# Computed density of states near the Fermi level, mean nearest-neighbour distance and work function of selected films with (010) faces

Below are the density of states near the Fermi level, mean nearest-neighbour distance and work function of 13 films with (010) faces. All values were calculated with PBEsol in VASP.

| crystal | crystal structure | film | DOS within 0.2 eV of the Fermi level (states/eV per atom) | mean nearest-neighbour distance (Å) | work function (eV) |
|---|---|---|---|---|---|
| Si4GeC(010) | Imm2 | 5.4 Å | 0.4 | 2.141 | 5.1 |
| Al6Ni5Cu(010) | Cmmm | 18.3 Å | 0.4 | 2.460 | 4.8 |
| TiTaAl4(010) | Amm2 | 3.9 Å | 0.7 | 2.732 | 4.2 |
| In2Pd(010) | I4/mmm | 3.7 Å | 0.5 | 2.733 | 3.8 |
| RuWP2(010) | Pmn2_1 | 17.4 Å | 0.6 | 2.414 | 4.9 |
| TiNi(010) | P2_1/m | 11.9 Å | 1.0 | 2.450 | 4.3 |
| InAgBi(010) | Imm2 | 4.2 Å | 0.8 | 2.938 | 4.4 |
| TiNbMo2(010) | Imm2 | 6.6 Å | 1.3 | 2.640 | 4.6 |
| Y2AlSi2Sn(010) | C2/m | 4.2 Å | 0.5 | 2.665 | 3.3 |
| Ba2Bi3(010) | Immm | 11.7 Å | 0.5 | 3.291 | 3.7 |
| NiGe(010) | Pnma | 5.2 Å | 0.5 | 2.311 | 4.6 |
| NiPt5Si3(010) | Amm2 | 22.5 Å | 0.2 | 2.384 | 5.2 |
| CoNiGe2(010) | Pmn2_1 | 10.5 Å | 0.8 | 2.333 | 4.7 |

- The mean nearest-neighbour distance and the work function tend to move in opposite directions: a larger mean nearest-neighbour distance usually goes with a smaller work function.
- RuWP2(010) and NiGe(010) break the pattern. The mean nearest-neighbour distance is 2.414 Å for RuWP2(010) and 2.311 Å for NiGe(010), yet the work function of RuWP2(010), 4.9 eV, is larger than the 4.6 eV of NiGe(010).
- InAgBi(010) and Y2AlSi2Sn(010) form another exception: InAgBi(010) has the larger mean nearest-neighbour distance (2.938 Å against 2.665 Å), but its work function of 4.4 eV is larger than the 3.3 eV of Y2AlSi2Sn(010).
- Although TiNbMo2(010) and Y2AlSi2Sn(010) are close in mean nearest-neighbour distance (2.640 Å against 2.665 Å), their work functions are clearly apart: 4.6 eV for TiNbMo2(010) and 3.3 eV for Y2AlSi2Sn(010).
- The work function ranges from 3.3 eV for Y2AlSi2Sn(010) to 5.2 eV for NiPt5Si3(010).